The table lists the change in volume per atom, distance to the site's neighbours, density of states near the Fermi level and substitution energy of 12 magnesium-doped crystals, calculated with PBEsol in the unnamed plane-wave code.

\begin{tabular}{lrrrrrr}
\hline
crystal & crystal structure & defect & change in volume (\%) & mean distance to neighbours (Å) & DOS within 0.4 eV of the Fermi level (states/eV per atom) & substitution energy (eV) \\
\hline
CoAg & R-3m & Mg-doped, cell of 32 atoms & -0.2 & 2.6780 & 1.11 & -0.9 \\
Hf2Mn & Fd-3m & Mg-doped, cell of 24 atoms & 3.1 & 2.9219 & 0.98 & 1.7 \\
Mn2Al & I4/mmm & Mg-doped, cell of 27 atoms & 2.6 & 2.5021 & 0.86 & 2.5 \\
Sc2C & CdI2 type & Mg-doped, cell of 27 atoms & -0.3 & 2.3179 & 0.76 & 1.0 \\
Ti3Al5Co4 & Pm & Mg-doped, cell of 24 atoms & 0.7 & 2.7106 & 0.72 & 1.4 \\
InPd3 & I4/mmm & Mg-doped, cell of 32 atoms & -0.5 & 2.7898 & 0.62 & 0.1 \\
LiNi2P2 & I4/mmm & Mg-doped, cell of 25 atoms & 0.7 & 2.8990 & 0.49 & 0.1 \\
InRh & CsCl type & Mg-doped, cell of 32 atoms & -0.6 & 2.7725 & 0.46 & -0.7 \\
Ti2InC & P6\_3/mmc & Mg-doped, cell of 32 atoms & 0.2 & 3.0658 & 0.42 & 0.8 \\
Zn3Pt3Ge2 & Pm & Mg-doped, cell of 32 atoms & 0.0 & 2.6934 & 0.32 & -0.5 \\
Pd5GeSn & P4/mmm & Mg-doped, cell of 28 atoms & -0.6 & 2.8069 & 0.26 & 0.1 \\
WSi2 & I4/mmm & Mg-doped, cell of 48 atoms & 0.8 & 2.6594 & 0.21 & 3.1 \\
\hline
\end{tabular}

A higher substitution energy mostly goes with a larger change in volume per atom in these crystals. The trend does not hold for Mg-doped Pd5GeSn relative to Mg-doped CoAg: substitution energy 0.1 eV against -0.9 eV, change in volume per atom -0.6 % against -0.2 %. The crystal with the higher substitution energy thus has the smaller change in volume per atom. Averaged over the 3 crystals that contain indium, the change in volume per atom is -0.3 %. The average over the others is 0.8 %.